### Mean nearest-neighbour distance, density and effective electron mass for a set of crystals of four elements

For 11 crystals of four elements, the mean nearest-neighbour distance, density and effective electron mass were computed with PBEsol, using Quantum ESPRESSO 7.5. The results are given in the table.

```
crystal                 mean nearest-neighbour distance (Å)  density (g/cm³)  electron mass (mₑ)
SrCaAu4O8 (I-4)                                       2.077            9.271                 2.1
ZnCdSnO4 (Imma)                                       2.051            6.704                 0.2
Ba3TaNbO8 (R3m)                                       2.028            6.065                 0.4
Cs2TiAg2Te4 (P4_2/mcm)                                2.931            5.588                 0.9
YSc2GaN4 (R-3m)                                       2.237            5.510                 0.3
Mg2Zn3CdO6 (R3)                                       1.983            5.037                 0.2
BaZnFeH6 (F-43m)                                      1.794            4.865                 1.2
SrCaZr2O6 (P4/mmm)                                    2.222            4.842                 0.5
NaAuC2N2 (R-3)                                        1.526            4.429                 0.2
Cs5KTe2H2 (I4/mmm)                                    3.042            4.291                 0.4
RbKCu2O4 (Amm2)                                       2.041            3.586                 1.3
```

We see no clear trend connecting the effective electron mass to the mean nearest-neighbour distance here. Compare SrCaAu4O8 and ZnCdSnO4. Their mean nearest-neighbour distances are almost equal, 2.077 Å and 2.051 Å, while the effective electron mass is 2.1 mₑ for SrCaAu4O8 and 0.2 mₑ for ZnCdSnO4.